The table lists the change in volume per atom and gap between filled and empty levels of 18 point defects in crystals that contain fluorine, as calculated with PBEsol in the unnamed code.

```json
[
  {"crystal": "Fe2TeSO8F2", "crystal structure": "C2", "defect": "Mg-doped, cell of 28 atoms", "change in volume (%)": 0.1, "gap between filled and empty levels (eV)": 0.517},
  {"crystal": "KHF2", "crystal structure": "I4/mcm", "defect": "Cl-doped, cell of 32 atoms", "change in volume (%)": 5.3, "gap between filled and empty levels (eV)": 5.858},
  {"crystal": "LuYO2F2", "crystal structure": "R3m", "defect": "Cl-doped, cell of 24 atoms", "change in volume (%)": 11.9, "gap between filled and empty levels (eV)": 5.074},
  {"crystal": "BaAgSeF", "crystal structure": "P4/nmm", "defect": "Rb-doped, cell of 32 atoms", "change in volume (%)": 1.2, "gap between filled and empty levels (eV)": 0.000},
  {"crystal": "BaZnAsF", "crystal structure": "P4/nmm", "defect": "12.5% Te", "change in volume (%)": 2.0, "gap between filled and empty levels (eV)": 0.000},
  {"crystal": "MgF2", "crystal structure": "rutile", "defect": "H-doped, cell of 24 atoms", "change in volume (%)": -0.3, "gap between filled and empty levels (eV)": 5.893},
  {"crystal": "CaF2", "crystal structure": "fluorite", "defect": "Ta-doped, cell of 24 atoms", "change in volume (%)": -1.6, "gap between filled and empty levels (eV)": 0.000},
  {"crystal": "MnF2", "crystal structure": "P4_2/mnm", "defect": "Ga-doped, cell of 24 atoms", "change in volume (%)": 0.8, "gap between filled and empty levels (eV)": 0.000},
  {"crystal": "InF3", "crystal structure": "R-3c", "defect": "25% Sn", "change in volume (%)": 7.1, "gap between filled and empty levels (eV)": 0.000},
  {"crystal": "RbMgF3", "crystal structure": "cubic perovskite", "defect": "25% Sr", "change in volume (%)": 3.5, "gap between filled and empty levels (eV)": 0.000},
  {"crystal": "RbKAs2F12", "crystal structure": "P-1", "defect": "Sb-doped, cell of 32 atoms", "change in volume (%)": 2.2, "gap between filled and empty levels (eV)": 5.132},
  {"crystal": "PH4F", "crystal structure": "P6_3mc", "defect": "S-doped, cell of 36 atoms", "change in volume (%)": 5.3, "gap between filled and empty levels (eV)": 0.000},
  {"crystal": "K2MgZnF6", "crystal structure": "Fm-3m", "defect": "25% Tl", "change in volume (%)": 6.0, "gap between filled and empty levels (eV)": 0.202},
  {"crystal": "RbCOF3", "crystal structure": "P2_1/c", "defect": "12.5% Ca", "change in volume (%)": 4.7, "gap between filled and empty levels (eV)": 0.000},
  {"crystal": "KNaMg2F6", "crystal structure": "P4/mmm", "defect": "Rb-doped, cell of 40 atoms", "change in volume (%)": 0.7, "gap between filled and empty levels (eV)": 6.505},
  {"crystal": "NiSnF6", "crystal structure": "R-3", "defect": "In-doped, cell of 32 atoms", "change in volume (%)": -0.2, "gap between filled and empty levels (eV)": 0.000},
  {"crystal": "Ba3In2O5F2", "crystal structure": "I4/mmm", "defect": "Ti-doped, cell of 24 atoms", "change in volume (%)": -0.7, "gap between filled and empty levels (eV)": 0.000},
  {"crystal": "Ag3SO4F", "crystal structure": "P-43m", "defect": "Na-doped, cell of 36 atoms", "change in volume (%)": -0.5, "gap between filled and empty levels (eV)": 0.704}
]
```

In this table, change in volume per atom and gap between filled and empty levels do not appear to be related in any clear way.